Calculated effective hole mass and elastic constant C33 for crystals that contain hydrogen

The table lists the effective hole mass and elastic constant C33 of 9 crystals that contain hydrogen, as calculated with rev-vdW-DF2 in VASP.

```
crystal  structure  hole mass (mₑ)  C33 (GPa)
HSe       P4_12_12           1.451         19
HO        P4_12_12           5.463         30
MgH2O2       P-3m1           1.292         71
MnH2O2       P-3m1           1.208         59
Mg3H4O5      P-3m1           1.246         77
GeH          P-3m1           0.094         13
CdH2O2       P-3m1           1.176         55
CaH2O2       P-3m1           1.255         48
NiH2O2       P-3m1           1.323         68
```

The highest elastic constant C33 in the table is found for Mg3H4O5 (77 GPa), the lowest for GeH (13 GPa). Sorting by the elastic constant C33 does not bring the effective hole mass into any recognisable order.